Table of calculated lattice parameter a and band gap for crystals of space group P-4m2

This section reports calculated lattice parameter a and band gap for 12 crystals of space group P-4m2. All values were obtained with revTPSS as implemented in VASP.

```
crystal,a (Å),band gap (eV)
ScNbO4,3.507,1.9
HfTiO4,3.492,2.4
Hg2TeSe,4.536,0.0
GaAlSb2,4.356,0.5
AlInP2,4.019,1.6
Ga2AsP,3.932,1.2
ZrTiO4,3.507,2.5
Al2AsP,3.947,1.2
Al2SbP,4.114,0.6
CdSnAs2,4.283,0.0
In2AsP,4.253,0.2
TaAlO4,3.397,3.1
```

For the 4 crystals that contain oxygen, the band gap averages 2.5 eV. The corresponding figure for the other crystals is 0.7 eV. Across the table, the band gap tends to decrease as the lattice parameter a increases, though not in every case. One departure from the trend concerns AlInP2 and Ga2AsP. With a lattice parameter a of 4.019 Å, AlInP2 lies above Ga2AsP at 3.932 Å, but its band gap, 1.6 eV, is larger than that of Ga2AsP, 1.2 eV.